Take 10 crystals that contain zirconium. Their band gap and effective electron mass, as listed below, were obtained from GLLB-SC calculations in GPAW. Before these calculations, the crystal structures had been relaxed. The method for that was PBE. Keep in mind that the mean atomic mass is not computed. It is fixed by the formula.

| crystal | structure | band gap (eV) | mean atomic mass (u) | electron mass (mₑ) |
|---|---|---|---|---|
| ZrO2 | Pbcn | 7.4 | 41.07 | 1.48 |
| ZrO2 | Pnma | 7.5 | 41.07 | 0.91 |
| Li2ZrO3 | C2/c | 7.0 | 25.52 | 0.89 |
| BaZr2PbO6 | P4/mmm | 5.9 | 62.30 | 0.81 |
| SrZrO3 | Amm2 | 6.5 | 45.37 | 0.80 |
| Zr3Si3N8 | C2 | 3.4 | 33.57 | 0.79 |
| SrZrO3 | I4/mcm | 6.7 | 45.37 | 0.77 |
| Zr3Si3N8 | Pm | 3.8 | 33.57 | 0.75 |
| BaZrO3 | I4/mcm | 6.1 | 55.31 | 0.60 |
| Zr3SiGe2N8 | C2 | 3.3 | 39.93 | 0.55 |

The effective electron mass and the band gap tend to move together. A larger effective electron mass usually comes with a larger band gap. There can be exceptions. Compare BaZr2PbO6 with SrZrO3 (I4/mcm). The effective electron mass is 0.81 mₑ for BaZr2PbO6 and 0.77 mₑ for SrZrO3 (I4/mcm). The band gap is 5.9 eV for BaZr2PbO6 and 6.7 eV for SrZrO3 (I4/mcm). So here the trend breaks, since the band gap of BaZr2PbO6 is smaller. In the table, ZrO2 (Pnma) has the largest band gap. That value is 7.5 eV. At the other end sits Zr3SiGe2N8, with 3.3 eV. Group the crystals. The 7 that contain oxygen have a mean band gap of 6.7 eV. The remaining ones have a mean of 3.5 eV. Take SrZrO3 (Amm2) and Zr3Si3N8 (C2). The effective electron mass barely differs, 0.80 mₑ versus 0.79 mₑ. The band gap does differ, 6.5 eV versus 3.4 eV.